### Minimum optical phonon frequency, elastic constant C12 and lattice parameter c in crystals of space group R3c from calculations

For 12 crystals of space group R3c, the minimum optical phonon frequency, elastic constant C12 and lattice parameter c were calculated with MACE-MPA-0+D3(BJ). The calculations were done in MACE. The table shows the results.

\begin{tabular}{lrrr}
\hline
crystal & min. optical phonon at Γ (cm⁻¹) & C12 (GPa) & c (Å) \\
\hline
ScAlO3 & 231.9 & 166.2 & 13.17 \\
AlInO3 & 140.2 & 156.6 & 13.40 \\
MgTiO3 & 234.1 & 122.7 & 13.84 \\
LuGaO3 & 125.0 & 160.1 & 13.85 \\
GaInO3 & 130.4 & 151.4 & 13.91 \\
NaBiO3 & 120.2 & 73.8 & 14.26 \\
HfZnO3 & 41.0 & 71.7 & 14.29 \\
ZrZnO3 & 76.7 & 139.4 & 14.42 \\
ScInO3 & 139.8 & 141.7 & 14.51 \\
NbCuS3 & 19.5 & 124.7 & 16.61 \\
NaNbS3 & 55.6 & 59.1 & 16.86 \\
LiNbS3 & 50.3 & 50.1 & 17.06 \\
\hline
\end{tabular}

The columns for minimum optical phonon frequency and lattice parameter c show a trend. The lattice parameter c mostly decreases as the minimum optical phonon frequency increases. Comparing ScInO3 and NaBiO3 shows an exception. The minimum optical phonon frequency is higher for ScInO3 (139.8 cm⁻¹) than for NaBiO3 (120.2 cm⁻¹). The lattice parameter c, however, is larger for ScInO3 (14.51 Å) than for NaBiO3 (14.26 Å). The tendency also fails for NaNbS3 and HfZnO3. NaNbS3 has a minimum optical phonon frequency of 55.6 cm⁻¹, while HfZnO3 has 41.0 cm⁻¹. So NaNbS3 has the higher minimum optical phonon frequency. Its lattice parameter c is larger, though, with 16.86 Å against 14.29 Å for HfZnO3. Of all crystals in the table, MgTiO3 has the highest minimum optical phonon frequency, at 234.1 cm⁻¹. NbCuS3 has the lowest minimum optical phonon frequency, at 19.5 cm⁻¹.